The table below lists 15 films that contain nitrogen with their electron affinity, ionisation energy and mean nearest-neighbour distance. All values were calculated with PBEsol in VASP.

| crystal | crystal structure | film | electron affinity (eV) | ionisation energy (eV) | mean nearest-neighbour distance (Å) |
|---|---|---|---|---|---|
| Sc2GaN3(010) | Immm | 4.5 Å | 2.73 | 3.999 | 2.1195 |
| Si2GeN4(010) | P2_1/m | 6.0 Å | 4.56 | 6.227 | 1.6916 |
| YSc2N3(110) | I4/mmm | 6.9 Å | 3.17 | 3.206 | 2.2094 |
| MgGeN2(100) | Pna2_1 | 5.5 Å | 3.43 | 4.978 | 1.8254 |
| Y2AlInN4(11-20) | P3m1 | 7.2 Å | 2.60 | 3.826 | 2.0265 |
| AlB2N3(100) | I-4m2 | 4.1 Å | 5.27 | 5.299 | 1.5807 |
| ScAl2Ga3N6(10-10) | P31m | 9.7 Å | 3.72 | 5.994 | 1.8786 |
| Ga5In3As2N10(11-20) | – | 8 Å, As at the surface | 3.91 | 5.100 | 1.9414 |
| Sc2InN3(10-10) | P-3m1 | 11.2 Å | 3.41 | 3.737 | 2.1219 |
| AlB2PN2(100) | Imm2 | 5.3 Å | 4.16 | 4.403 | 1.6217 |
| InBSbN(11-20) | P3m1 | 7.2 Å | 4.18 | 4.384 | 1.8190 |
| GeSn2N4(010) | P2_1/m | 8.3 Å | 5.60 | 5.732 | 1.9004 |
| AlGa2N3(100) | Cmc2_1 | 9.5 Å | 3.74 | 6.005 | 1.8769 |
| InAlN2(010) | Pna2_1 | 16.6 Å | 4.30 | 5.647 | 1.9332 |
| LuN(001) | rock salt | 11.7 Å | 3.28 | 3.362 | 2.2865 |

Crystals with a larger electron affinity tend to have a smaller mean nearest-neighbour distance, though not in every case. Compare GeSn2N4(010) with AlB2PN2(100): GeSn2N4(010) has a larger electron affinity (5.60 eV versus 4.16 eV), and still its mean nearest-neighbour distance of 1.9004 Å is larger than the 1.6217 Å of AlB2PN2(100). The electron affinity ranges from 2.60 eV for Y2AlInN4(11-20) up to 5.60 eV for GeSn2N4(010).